# Computed minimum direct gap and formation energy for crystals that contain tungsten

We calculated the minimum direct gap and formation energy of 15 crystals that contain tungsten with r2SCAN+rVV10, using VASP. The results are given in the table. Unlike the other columns, the mean atomic mass comes from the formula, not from the calculations.

| crystal | structure | minimum direct gap (eV) | formation energy (eV/atom) | mean atomic mass (u) |
|---|---|---|---|---|
| W4Te7Se | Cm | 1.0 | -0.14 | 142.3 |
| W2MoTe6 | P3m1 | 1.0 | -0.15 | 136.6 |
| WMoTe4 | Cmm2 | 1.1 | -0.18 | 131.7 |
| W2Te3Se | P3m1 | 0.9 | -0.19 | 138.2 |
| WMoTe4 | Cm | 1.1 | -0.19 | 131.7 |
| Ag2WSe4 | I-42m | 1.5 | -0.24 | 102.2 |
| WMo2Te4Se2 | P3m1 | 0.6 | -0.36 | 116.0 |
| W4Te5S3 | Cm | 1.2 | -0.38 | 122.5 |
| W2TeSe3 | P3m1 | 1.2 | -0.45 | 122.0 |
| WTeS | P6_3mc | 1.6 | -0.46 | 114.5 |
| WMoTeSe3 | P3m1 | 1.3 | -0.54 | 107.4 |
| WMo3S8 | Pmm2 | 1.7 | -1.04 | 60.7 |
| Hg2WO4 | C2/c | 2.1 | -1.51 | 92.7 |
| W2MoO6 | P3m1 | 1.4 | -2.09 | 62.2 |
| WMo3O8 | Pmm2 | 1.5 | -2.10 | 50.0 |

The minimum direct gap ranges from 0.6 eV for WMo2Te4Se2 to 2.1 eV for Hg2WO4. There is a tendency for the mean atomic mass to decrease as the minimum direct gap increases. For WMoTe4 (Cmm2) and WMo2Te4Se2 the order is not as expected. WMoTe4 (Cmm2) has a larger minimum direct gap (1.1 eV against 0.6 eV) and a higher mean atomic mass (131.7 u against 116.0 u). WTeS and W2MoO6 likewise depart from the trend. Of the two, WTeS has the larger minimum direct gap (1.6 eV and 1.4 eV). The mean atomic mass of WTeS (114.5 u) is nonetheless higher than that of W2MoO6 (62.2 u). The mean minimum direct gap is 1.1 eV over the 10 crystals that contain tellurium and 1.6 eV over the remaining ones.